This page collects calculated maximum atomic spin moment and volume per atom for 13 crystals that contain vanadium. The calculations used r2SCAN as implemented in VASP.

```
crystal     structure  max. spin moment of an atom (μB)  volume per atom (Å³)
VC            WC type                               0.8                 9.292
VCrO3             R3c                               3.0                 9.975
VMnO3             R3c                               4.2                10.194
Hf3VO8          P-4m2                               1.1                10.537
Hf3V2N5          Immm                               2.1                10.841
VCrO4            Cmcm                               2.8                11.534
VCo6Ge6        P6/mmm                               2.3                12.777
VZnO3            Cmcm                               1.0                13.991
Zr3V2MoSi3       Amm2                               1.7                16.739
VSnS4            Cmmm                               1.4                20.665
V4GaTe8         F-43m                               2.0                26.686
RbVBr3       P6_3/mmc                               2.7                31.040
CsVI3        P6_3/mmc                               2.7                40.593
```

The volume per atom is largest for CsVI3 and smallest for VC, with values of 40.593 Å³ and 9.292 Å³. We see no clear link between the maximum atomic spin moment and the volume per atom among these crystals. The 5 crystals that contain oxygen have a mean volume per atom of 11.246 Å³, the others one of 21.079 Å³.